## On the ionisation energy, minimum direct gap and electron affinity of films that contain phosphorus

Below are ionisation energy, minimum direct gap and electron affinity of 6 films that contain phosphorus, all computed with RPBE using SIESTA.

```
crystal,crystal structure,film,ionisation energy (eV),minimum direct gap (eV),electron affinity (eV)
ZnP2O6(001),C2/c,4.7 Å,8.046,2.96,5.1
GaAlP2(11-20),R3m,3.9 Å,5.678,2.24,3.5
InBP2(11-20),R3m,3.7 Å,5.185,1.26,3.9
In3AsP2(010),Imm2,6.4 Å,4.887,1.00,4.2
Al2PN(11-20),R3m,5.2 Å,5.040,0.80,4.2
Ga3SbP2(010),Imm2,12.2 Å,4.398,0.71,3.7
```

Broadly, a crystal with a larger minimum direct gap also has a higher ionisation energy. Compared with Al2PN(11-20), In3AsP2(010) has a larger minimum direct gap (1.00 eV, 0.80 eV) and still a lower ionisation energy (4.887 eV, 5.040 eV). With 2.96 eV, ZnP2O6(001) tops the table in minimum direct gap. At the bottom is Ga3SbP2(010), with 0.71 eV.